Distance to the site's neighbours and substitution energy of hydrogen-doped crystals that contain oxygen: calculated values

The table lists the calculated distance to the site's neighbours and substitution energy of 11 hydrogen-doped crystals that contain oxygen. All values were obtained with r2SCAN in the unnamed code.

```
crystal    crystal structure                     defect  mean distance to neighbours (Å)  substitution energy (eV)
Y2Si2O7               P2_1/m  H-doped, cell of 44 atoms                           1.7508                       6.9
TaNbO5                    Pm  H-doped, cell of 28 atoms                           1.9585                       4.1
CuO                 P4_2/mmc  H-doped, cell of 32 atoms                           1.8024                       2.1
La2O3                  P-3m1  H-doped, cell of 45 atoms                           2.4461                       5.9
In2Si2O7               Fd-3m  H-doped, cell of 44 atoms                           2.0111                       5.9
NaLiNb2O6                 R3  H-doped, cell of 40 atoms                           2.1882                       4.9
ThO2                fluorite  H-doped, cell of 24 atoms                           2.4528                       6.5
Ca2SnO4                 Pbam  H-doped, cell of 56 atoms                           2.0115                       5.7
MgAl2O4                 Cmcm  H-doped, cell of 70 atoms                           2.0059                       7.9
Li2O            antifluorite  H-doped, cell of 48 atoms                           2.1051                       8.0
LiTi2O4                 Imm2  H-doped, cell of 35 atoms                           2.0776                       5.3
```

Within this table, knowing the substitution energy of a crystal does not indicate its distance to the site's neighbours. H-doped ThO2 shows the largest distance to the site's neighbours in the table, 2.4528 Å. The smallest distance to the site's neighbours, 1.7508 Å, belongs to H-doped Y2Si2O7. The defects are neutral, and their energies are for atoms exchanged with the pure elements.